**Crystals that contain sulfur: minimum direct gaps**

The table lists the minimum direct gaps of 10 crystals that contain sulfur, calculated with optB88-vdW in SIESTA. Geometries were taken from a preceding r2SCAN+D3(BJ) relaxation. Mean atomic masses are derived from the formulae and do not result from the calculations.

| crystal | structure | mean atomic mass (u) | minimum direct gap (eV) |
|---|---|---|---|
| WS2 | P6_3/mmc | 82.65 | 1.8 |
| S3Cl2 | P2_1/c | 33.42 | 1.9 |
| W2SeS3 | Imm2 | 90.47 | 1.4 |
| TiSnSe2S2 | P3m1 | 64.77 | 0.3 |
| Mo2SeS3 | P2_1/m | 61.18 | 1.4 |
| HC5SIO | P2_1/c | 26.22 | 1.0 |
| In4Se3S3 | P2/m | 79.24 | 0.4 |
| H10C14SNO | P2_1/c | 8.90 | 1.3 |
| GeSnSe2S2 | P3m1 | 68.90 | 0.8 |
| Pt2Sn2SeS7 | Cm | 77.58 | 1.4 |

S3Cl2 has the largest minimum direct gap in the table (1.9 eV), and TiSnSe2S2 has the smallest minimum direct gap (0.3 eV). Mean atomic mass varies independently of minimum direct gap across the listed crystals, as far as the table shows. The 6 crystals that contain selenium have a mean minimum direct gap of 0.9 eV, against 1.5 eV for the remainder.